# Density, volume per atom and electronic permittivity of crystals of three elements

Using PBE as implemented in VASP, we obtain the density, volume per atom and electronic permittivity of 8 crystals of three elements, shown in the table. Unlike the other columns, the mean atomic mass comes directly from the formula rather than from the calculations.

| crystal | mean atomic mass (u) | density (g/cm³) | volume per atom (Å³) | electronic relative permittivity |
|---|---|---|---|---|
| ZnBeO2 (P3m1) | 27 | 4.59 | 9.62 | 3.85 |
| LiAlO2 (P6_3/mmc) | 16 | 2.74 | 9.99 | 3.03 |
| LiGaO2 (P6_3/mmc) | 27 | 4.03 | 11.20 | 3.57 |
| ZrSi5C6 (P31m) | 25 | 3.71 | 11.34 | 9.11 |
| NaLiH2 (P4/mmm) | 8 | 1.17 | 11.34 | 3.48 |
| HfTiO4 (Pnc2) | 48 | 6.98 | 11.51 | 5.70 |
| KNaF2 (R-3m) | 25 | 2.56 | 16.25 | 1.94 |
| MgCdS2 (R3m) | 50 | 3.40 | 24.56 | 4.96 |

With 6.98 g/cm³, HfTiO4 tops the table in density, and NaLiH2 comes last with 1.17 g/cm³. The mean atomic mass and the density follow a common tendency, with a higher mean atomic mass generally going with a higher density. The tendency does not hold for MgCdS2 and ZnBeO2. With a mean atomic mass of 50 u, MgCdS2 exceeds ZnBeO2 (27 u) in this respect, but its density of 3.40 g/cm³ is lower than that of ZnBeO2, which is 4.59 g/cm³. ZnBeO2 has the lighter atoms, yet MgCdS2 has the lower density. This follows from the volumes per atom, 24.56 Å³ for MgCdS2 and 9.62 Å³ for ZnBeO2: dividing mass by volume per atom gives the lower density for MgCdS2. The 4 crystals that contain oxygen have a mean density of 4.58 g/cm³, and the others one of 2.71 g/cm³.